We used UPET with PET-MAD-S 1.6+D3(BJ) to calculate the Poisson's ratio and transverse speed of sound of 18 crystals of space group Cm that contain phosphorus. The table shows what came out.

| crystal | Poisson's ratio | transverse speed of sound (km/s) |
|---|---|---|
| GaIn4Sb4P | 0.29 | 2.1 |
| GaIn5Sb4P2 | 0.30 | 2.1 |
| In3AsP2 | 0.30 | 2.4 |
| AlIn2As2P | 0.29 | 2.6 |
| Ga3In3Sb2P4 | 0.28 | 2.6 |
| AlGa4Sb3AsP | 0.25 | 2.7 |
| Al3In3As2P4 | 0.28 | 2.9 |
| AlGa2In3P6 | 0.28 | 3.0 |
| Al4SbAs2P | 0.26 | 3.2 |
| Al2Ga2InP5 | 0.26 | 3.5 |
| Al5InAs2P4 | 0.27 | 3.5 |
| AlGa3P2N2 | 0.25 | 4.0 |
| Al2B3As4P | 0.21 | 4.2 |
| Al6Ga2P7N | 0.26 | 4.3 |
| Al2B3As3P2 | 0.21 | 4.4 |
| AlB2PN2 | 0.27 | 4.5 |
| Al2B3As2P3 | 0.20 | 4.8 |
| AlGa2B3P6 | 0.21 | 4.8 |

Crystals with a higher transverse speed of sound mostly have a lower Poisson's ratio. AlB2PN2 and AlGa4Sb3AsP depart from this pattern. The transverse speed of sound is higher for AlB2PN2 (4.5 km/s) than for AlGa4Sb3AsP (2.7 km/s), yet the Poisson's ratio of AlB2PN2, at 0.27, is higher than the 0.25 found for AlGa4Sb3AsP. The 5 crystals that contain boron have a mean transverse speed of sound of 4.5 km/s, compared with 3.0 km/s for the others.